Calculated values (PBE, VASP 6.6.1) of the lattice parameter a, lattice parameter b and formation energy are tabulated for 6 crystals of space group Ibam that contain gallium. The column of mean atomic mass was obtained from the formula alone.

```
crystal       a (Å)  mean atomic mass (u)   b (Å)  formation energy (eV/atom)
Er2V2Cr2Ga5    8.17                 80.82  17.281                      -0.175
Nb4Cr2Ga5      8.02                 74.93  16.943                      -0.204
V6Ga2Si3       7.57                 48.12  16.250                      -0.389
La2CrGa5Co2   10.21                 79.63  12.778                      -0.397
Er2Ga5Ni3      9.76                 85.92  12.305                      -0.599
Dy2Ga2Fe3Ge3   9.75                 84.99  12.224                      -0.436
```

The lattice parameter a of La2CrGa5Co2, 10.21 Å, is the largest lattice parameter a in the table. At the other end stands V6Ga2Si3 with 7.57 Å. As a rule, the mean atomic mass rises with the lattice parameter a in this table. La2CrGa5Co2 and Dy2Ga2Fe3Ge3 run against this. La2CrGa5Co2 has the larger lattice parameter a (10.21 Å against 9.75 Å), but its mean atomic mass, 79.63 u, is lower than the 84.99 u of Dy2Ga2Fe3Ge3.